Calculated maximum shift of a host atom, outward shift of the neighbours and defect formation energy for scandium vacancies

The table below lists the maximum shift of a host atom, outward shift of the neighbours and defect formation energy of 15 scandium vacancies, all calculated with PBEsol in VASP.

| crystal | crystal structure | defect | max. shift of a host atom (Å) | mean outward shift of neighbours (Å) | defect formation energy (eV) |
|---|---|---|---|---|---|
| Sc2CdO4 | spinel | Sc vacancy, cell of 27 atoms | 0.282 | 0.261 | 13.467 |
| Y2Sc5N7 | R-3m | Sc vacancy (site 3 of 3), cell of 41 atoms | 0.169 | 0.167 | 9.786 |
| YSc2AlN4 | R3m | Sc vacancy (site 2 of 2), cell of 31 atoms | 0.126 | 0.112 | 9.655 |
| YScAl2N4 | R-3m | Sc vacancy, cell of 31 atoms | 0.096 | 0.087 | 9.402 |
| Sc2AlGaN4 | I-4 | Sc vacancy (site 2 of 2), cell of 31 atoms | 0.437 | 0.422 | 9.222 |
| ScInN2 | R-3m | Sc vacancy, cell of 27 atoms | 0.173 | 0.172 | 8.966 |
| YSc3InN5 | Imm2 | Sc vacancy (site 3 of 3), cell of 29 atoms | 0.240 | 0.214 | 8.918 |
| ScAlIn2N4 | C2/m | Sc vacancy, cell of 31 atoms | 0.165 | 0.145 | 8.756 |
| ScAl2InN4 | P2/m | Sc vacancy, cell of 31 atoms | 0.130 | 0.124 | 8.210 |
| ScTaC2 | R-3m | Sc vacancy, cell of 27 atoms | 0.058 | 0.053 | 8.098 |
| MgSc2S4 | spinel | Sc vacancy, cell of 27 atoms | 0.865 | 0.216 | 7.788 |
| ScTaB4 | Pmmm | Sc vacancy, cell of 23 atoms | 0.030 | -0.015 | 5.095 |
| ScTaInC | P-6m2 | Sc vacancy, cell of 31 atoms | 0.088 | 0.085 | 4.543 |
| ScHfFe4 | F-43m | Sc vacancy, cell of 23 atoms | 0.213 | -0.039 | 3.486 |
| Sc5Si3 | P6_3/mcm | Sc vacancy (15-fold site), cell of 31 atoms | 0.173 | 0.015 | 2.311 |

At one end of the range sits the Sc vacancy in Sc2AlGaN4, whose outward shift of the neighbours is 0.422 Å, and at the other end sits the Sc vacancy in ScHfFe4, with -0.039 Å. As a rule, though not in every case, the crystals with a larger outward shift of the neighbours are also those with a larger maximum shift of a host atom. The Sc vacancy in YSc2AlN4 and the Sc vacancy in ScHfFe4 go against this tendency: with an outward shift of the neighbours of 0.112 Å, the Sc vacancy in YSc2AlN4 exceeds the Sc vacancy in ScHfFe4 (-0.039 Å) in this respect, yet its maximum shift of a host atom, 0.126 Å, is smaller than that of the Sc vacancy in ScHfFe4, 0.213 Å. The Sc vacancy in YSc3InN5 and the Sc vacancy in MgSc2S4 differ little in outward shift of the neighbours, at 0.214 Å and 0.216 Å, but clearly in maximum shift of a host atom, at 0.240 Å and 0.865 Å. The 3 crystals that contain tantalum have a mean outward shift of the neighbours of 0.041 Å, compared with 0.158 Å for the others. Defect energies are given for neutral defects, with the pure elements as the source and sink of atoms.